Computed bulk modulus, lattice parameter a and Young's modulus: crystals of space group P3m1 that contain carbon

The table lists bulk modulus, lattice parameter a and Young's modulus for 11 crystals of space group P3m1 that contain carbon, calculated with MACE-MPA-0 in MACE.

| crystal | bulk modulus (GPa) | a (Å) | Young's modulus (GPa) |
|---|---|---|---|
| Ge3Pb2C | 40.4 | 4.0427 | 33 |
| GeSnPb7C7 | 66.5 | 3.7370 | 43 |
| Ge2Sn2Pb3C3 | 61.0 | 3.5718 | 37 |
| Si2PbC3 | 192.7 | 3.2391 | 232 |
| HfNbWC3 | 333.6 | 3.1723 | 439 |
| HfVAlC | 147.7 | 3.1418 | 219 |
| Ti5NbC3N3 | 281.0 | 3.0450 | 455 |
| TiTa4NbC2N4 | 308.7 | 2.9848 | 265 |
| Ta4NbMoC2N4 | 338.6 | 2.9781 | 310 |
| Ta2V2CN3 | 262.3 | 2.9661 | 353 |
| HfW2Mo3C6 | 366.7 | 2.9316 | 390 |

The lattice parameter a spans from 2.9316 Å for HfW2Mo3C6 to 4.0427 Å for Ge3Pb2C. A higher bulk modulus mostly goes with a smaller lattice parameter a. This does not hold for HfNbWC3 and Ta2V2CN3. Although HfNbWC3 has the higher bulk modulus (333.6 GPa against 262.3 GPa), its lattice parameter a of 3.1723 Å is larger than the 2.9661 Å of Ta2V2CN3. Averaged over the 3 crystals that contain germanium, the lattice parameter a is 3.7838 Å. For the rest it is 3.0574 Å.